The table lists the volume per atom and density of 11 crystals of space group Fm-3m, as calculated with r2SCAN+rVV10 in VASP 6.6.1. The column of mean atomic mass requires no calculation, as it is determined by the formula.

| crystal | volume per atom (Å³) | mean atomic mass (u) | density (g/cm³) |
|---|---|---|---|
| Y6AlGaC2 | 23.0 | 65.4 | 4.73 |
| YCd3 | 22.3 | 106.5 | 7.93 |
| NbMo3 | 16.1 | 95.2 | 9.83 |
| Ba2ZrSnO6 | 14.4 | 58.1 | 6.72 |
| Ba2ZrTaO6 | 14.2 | 64.3 | 7.52 |
| Ba2HfTaO6 | 14.0 | 73.0 | 8.68 |
| Ba2TiTaO6 | 13.2 | 59.9 | 7.53 |
| Ba2NiMoO6 | 12.9 | 52.5 | 6.76 |
| V3Cr | 12.6 | 51.2 | 6.75 |
| Sr2ZnWO6 | 12.5 | 52.0 | 6.90 |
| SrTi2PbO6 | 12.0 | 48.7 | 6.72 |

Of all crystals listed, Y6AlGaC2 has the largest volume per atom (23.0 Å³), while SrTi2PbO6 has the smallest (12.0 Å³). Crystals with a larger volume per atom tend to have a higher mean atomic mass as well. The tendency does not hold for every pair. For Y6AlGaC2, the volume per atom is larger than for NbMo3 (23.0 Å³ and 16.1 Å³), but the mean atomic mass is lower (65.4 u and 95.2 u). Separating the 7 crystals that contain oxygen from the rest gives a mean volume per atom of 13.3 Å³ for the former and 18.5 Å³ for the latter. The series Ba2TiTaO6 13.2 Å³, Ba2ZrTaO6 14.2 Å³, Ba2HfTaO6 14.0 Å³ exchanges one element for the next member of its group, but the volume per atom does not change monotonically along it.